Listed here are 13 crystals of space group P-3m1 with their elastic constant C11, shear modulus and volume per atom, calculated at the PBEsol level using VASP 6.6.1.

```
crystal     C11 (GPa)  shear modulus (GPa)  volume per atom (Å³)
Rb2PtC2         38.21                   18                25.729
BaCa2Sb2        55.97                   17                37.627
CdAuSn2         85.98                   18                24.461
MgZn2Te3        87.49                   24                23.789
BaPb2S3         90.43                   29                27.822
NaLi2LaSb2      92.00                   33                23.844
CdPb2SeS2       93.34                   25                24.423
SnPb2S3        102.01                   33                25.025
Bi2O3          192.20                   36                15.164
ScInCu2O4      195.89                   42                13.131
LaSc2N3        291.82                  110                13.240
Nb4Ru2CN       399.64                   90                13.446
ZrNbC2         447.51                  139                12.464
```

Crystals with a higher shear modulus mostly have a smaller volume per atom. Compared with MgZn2Te3, SnPb2S3 has a higher shear modulus, 33 GPa against 24 GPa. Its volume per atom, however, is larger: 25.025 Å³ for SnPb2S3 and 23.789 Å³ for MgZn2Te3. At 37.627 Å³, the volume per atom of BaCa2Sb2 is the largest in the set. The smallest volume per atom belongs to ZrNbC2, with 12.464 Å³.